Table of volume per atom and formation energy for crystals of space group Pnma

Calculations with PBEsol in VASP 6.6.1 gave the volume per atom and formation energy listed here for 16 crystals of space group Pnma. The column of mean atomic mass is derived from the formula alone and involves no calculation.

| crystal | mean atomic mass (u) | volume per atom (Å³) | formation energy (eV/atom) |
|---|---|---|---|
| NbPO5 | 29.12 | 14.63 | -2.61 |
| LiTa2O5 | 56.10 | 12.52 | -2.59 |
| LaAsTe | 113.81 | 27.47 | -1.32 |
| CsCNO | 43.73 | 23.46 | -1.00 |
| RhSi | 65.50 | 13.50 | -0.89 |
| TaIrSi | 133.75 | 14.57 | -0.86 |
| IrSi | 110.15 | 14.04 | -0.73 |
| CoP | 44.95 | 11.05 | -0.72 |
| Pt2Si | 139.41 | 14.46 | -0.66 |
| MnRhSi | 61.98 | 13.21 | -0.58 |
| Pd2Ge | 95.16 | 14.86 | -0.56 |
| HfWC | 124.78 | 13.74 | -0.44 |
| ZrIn | 103.02 | 22.57 | -0.24 |
| CsTeCN | 71.63 | 29.98 | -0.20 |
| W3C | 140.88 | 12.87 | 0.10 |
| Pb3AsN | 142.11 | 23.43 | 0.36 |

CsTeCN has the largest volume per atom, 29.98 Å³, while CoP has the smallest, 11.05 Å³. Sorting the crystals by volume per atom reveals no clear pattern in the mean atomic mass. Although their volumes per atom are close (14.63 Å³ for NbPO5, 14.86 Å³ for Pd2Ge), the mean atomic mass of NbPO5 is 29.12 u and that of Pd2Ge is 95.16 u. Splitting the table gives a mean volume per atom of 25.62 Å³ for the 3 crystals that contain nitrogen and 15.35 Å³ for all others.